Calculated mean nearest-neighbour distance and lattice parameter c of crystals of space group Cc

For 8 crystals of space group Cc, the mean nearest-neighbour distance and lattice parameter c were obtained from Stillinger-Weber calculations in LAMMPS and are collected in the following table. The mean atomic mass is included for reference and is derived from the chemical formula rather than from the calculations.

```
crystal     mean nearest-neighbour distance (Å)  mean atomic mass (u)  c (Å)
Zn4Se3S                                   2.406                 66.31  6.864
Zn2CdSe3                                  2.481                 80.01  7.102
Cd2SeS                                    2.552                 83.96  8.043
Zn4Te3S                                   2.501                 84.55  8.040
ZnCd3HgSe5                                2.544                 99.81  7.312
Hg3SeS2                                   2.552                124.14  7.260
Hg2SeS                                    2.562                128.05  8.080
ZnHg2Te3                                  2.698                141.56  7.754
```

In most cases, the lattice parameter c is larger where the mean nearest-neighbour distance is larger. This tendency does not hold for Hg3SeS2 and Zn4Te3S. Although Hg3SeS2 has the larger mean nearest-neighbour distance of the two (2.552 Å against 2.501 Å), its lattice parameter c, 7.260 Å, is smaller than that of Zn4Te3S, 8.040 Å. Among the crystals considered, Hg2SeS has the largest lattice parameter c, at 8.080 Å, while the smallest lattice parameter c, 6.864 Å, is obtained for Zn4Se3S.